### Band gap on the k-point mesh and maximum atomic spin moment of crystals of space group P2_1/c

We now look at 17 crystals of space group P2_1/c. Their band gap on the k-point mesh and maximum atomic spin moment, as given below, come from r2SCAN calculations carried out in VASP 6.6.1. We take the crystal structures as relaxed earlier with PBE+U. A gap below 0.1 eV counts as zero.

```
crystal     gap on the k-point mesh (eV)  max. spin moment of an atom (μB)
MgFe3O2F6                           0.00                               4.0
MnZn2Bi2O8                          0.00                               2.9
Cs4K2Mn2O7                          0.14                               2.8
V3TlO2F6                            0.30                               1.9
Li3TiV3O8                           0.56                               1.8
Cs2Ni2O3                            0.62                               1.3
VSO3F                               0.63                               1.9
Mg2MnOsO6                           0.63                               3.8
MnIn2CoO6                           0.90                               3.1
MnIn2FeO6                           1.00                               4.1
Fe3P2O8                             1.02                               3.7
LiVF4                               1.08                               1.9
Cs6Mn2O7                            1.14                               2.6
Lu2MnPtO6                           1.16                               4.4
VSbO3F                              1.34                               1.1
Rb2K4Cr2O7                          1.65                               1.8
CrTeO3F                             2.19                               2.9
```

Cs6Mn2O7 and Lu2MnPtO6 have nearly the same band gap on the k-point mesh (1.14 eV and 1.16 eV), yet their values of maximum atomic spin moment differ clearly: 2.6 μB against 4.4 μB. Knowing the band gap on the k-point mesh of a crystal here tells us little about its maximum atomic spin moment.